## Calculated shear modulus and minimum optical phonon frequency, crystals that contain chromium

The table covers 13 crystals that contain chromium. Their shear modulus and minimum optical phonon frequency were not measured but calculated, using MACE-MPA-0 as implemented in MACE 0.3.16.

```
crystal	structure	shear modulus (GPa)	min. optical phonon at Γ (cm⁻¹)
Nb2CrSi6	C222	144	168.9
CrReO4	Immm	87	121.5
Ba2CrReO6	Fm-3m	65	116.0
CrAl2N3	Pmmn	109	110.4
CrFeAs	P4/nmm	51	110.2
Cr3AlN	Pm-3m	71	79.8
ZrTiCr2N4	Pmm2	90	72.0
ZnCr2Ni3	P4/mmm	88	58.7
Zn2CrTe3	Imm2	15	48.5
CrSn2	P6_422	11	29.9
VCrSe4	Imma	10	-54.8
Ta4VCr2N7	C2/m	60	-94.2
CrCuWS4	P2/m	15	-111.7
```

In most pairs of crystals, the one with the higher shear modulus also had the higher minimum optical phonon frequency. An example that did not follow was ZrTiCr2N4 against Ba2CrReO6. The shear modulus was 90 GPa for ZrTiCr2N4 and 65 GPa for Ba2CrReO6, yet the minimum optical phonon frequency of ZrTiCr2N4 (72.0 cm⁻¹) was lower than that of Ba2CrReO6 (116.0 cm⁻¹).

Imaginary phonon frequencies were listed in the table as negative numbers. Where one appeared, the structure was not stable in the form given.